For 9 crystals that contain phosphorus, the shortest interatomic distances were calculated with PBEsol, using the unnamed plane-wave code, and are given below. The mean atomic mass in the table was not a result of the calculations but followed from the formula.

```
crystal	structure	mean atomic mass (u)	shortest distance (Å)
BP	P6_422	20.89	2.00
Be3P2	P-3m1	17.80	2.17
GaP	zinc blende	50.35	2.35
AlP	zinc blende	28.98	2.37
TiP	P6_3/mmc	39.42	2.41
NbP	I4_1md	61.94	2.52
CaCd2P2	P-3m1	65.37	2.60
YP	zinc blende	59.94	2.69
Ba3P2	P-3m1	94.79	3.17
```

- The largest shortest interatomic distance in the table, 3.17 Å, was found for Ba3P2. The smallest, 2.00 Å, was found for BP.
- In most cases, a higher mean atomic mass went with a larger shortest interatomic distance.
- The tendency did not hold for BP and Be3P2. BP had a mean atomic mass of 20.89 u and a shortest interatomic distance of 2.00 Å, while Be3P2 had 17.80 u and 2.17 Å, so the higher mean atomic mass came with the smaller shortest interatomic distance.